Listed here are transverse speed of sound and mean nearest-neighbour distance for 9 crystals of space group I4/m. They were obtained from calculations with UPET 0.3.1 at the PET-OMat-S level.

| crystal | transverse speed of sound (km/s) | mean nearest-neighbour distance (Å) |
|---|---|---|
| HfV4N5 | 4.29 | 1.992 |
| ZrO2 | 2.99 | 2.002 |
| HfTi4N5 | 4.49 | 2.112 |
| ThIn4C4 | 2.23 | 2.304 |
| Co4W | 3.02 | 2.471 |
| Pt4W | 2.16 | 2.749 |
| Pt4Mo | 2.31 | 2.751 |
| CoAu4 | 1.06 | 2.823 |
| Tl2Te5 | 1.26 | 2.964 |

At the upper end of the mean nearest-neighbour distance range is Tl2Te5 with 2.964 Å. At the lower end is HfV4N5 with 1.992 Å. A larger mean nearest-neighbour distance mostly goes with a lower transverse speed of sound in this set. The tendency does not hold for HfTi4N5 compared with HfV4N5. With a larger mean nearest-neighbour distance (2.112 Å, against 1.992 Å for HfV4N5), HfTi4N5 has a higher transverse speed of sound, 4.49 km/s against 4.29 km/s.